Listed are 6 single layers with their mean nearest-neighbour distance, in-plane Young's modulus and ionisation energy, as calculated with HSE06 in VASP 6.6.1.

<table>
<tr><th>crystal</th><th>mean nearest-neighbour distance (Å)</th><th>in-plane Young's modulus (N/m)</th><th>ionisation energy (eV)</th></tr>
<tr><td>PbClF</td><td>2.7047</td><td>51.50</td><td>8.05</td></tr>
<tr><td>PbBrF</td><td>2.7566</td><td>48.50</td><td>7.87</td></tr>
<tr><td>PbIF</td><td>2.8341</td><td>45.98</td><td>7.21</td></tr>
<tr><td>GaCl3</td><td>2.3730</td><td>30.94</td><td>8.94</td></tr>
<tr><td>GaInCl6</td><td>2.3985</td><td>24.31</td><td>9.02</td></tr>
<tr><td>InCl3</td><td>2.5336</td><td>19.41</td><td>9.19</td></tr>
</table>

In most cases, the ionisation energy decreases as the mean nearest-neighbour distance increases. InCl3 departs from this. Its mean nearest-neighbour distance is larger than that of GaCl3 (2.5336 Å against 2.3730 Å), yet its ionisation energy is higher (9.19 eV against 8.94 eV).

Of the crystals listed, InCl3 has the highest ionisation energy (9.19 eV) and PbIF the lowest ionisation energy (7.21 eV). Separating the 3 crystals that contain lead gives a mean ionisation energy of 7.71 eV for them and 9.05 eV for the rest.